## Data for crystals that contain titanium: minimum direct gap and effective hole mass

This table contains calculated minimum direct gap and effective hole mass for 7 crystals that contain titanium. Method: TASK. Code: GPAW. Structures: relaxed with PBE prior to these calculations. Mean atomic masses are derived from the formulas, not from the calculations.

```
crystal           structure  mean atomic mass (u)  minimum direct gap (eV)  hole mass (mₑ)
TiO2               P4_2/mnm                  26.6                      2.5           2.398
Zr2TiSiO8              Cmm2                  32.2                      3.0           2.234
TiSiO4                 Cmmm                  23.3                      1.9           1.863
BaCaTi2O6              Imm2                  36.9                      3.3           1.427
Zr2HfTiS8             I-42m                  55.4                      1.4           0.684
HfTiPb2O6             Fm-3m                  73.7                      3.4           0.539
PbTiO3     cubic perovskite                  60.6                      2.4           0.503
```

Crystals with a larger effective hole mass tend to have a lower mean atomic mass. The trend does not hold for TiO2 relative to TiSiO4: effective hole mass 2.398 mₑ against 1.863 mₑ, mean atomic mass 26.6 u against 23.3 u. The crystal with the larger effective hole mass thus has the higher mean atomic mass.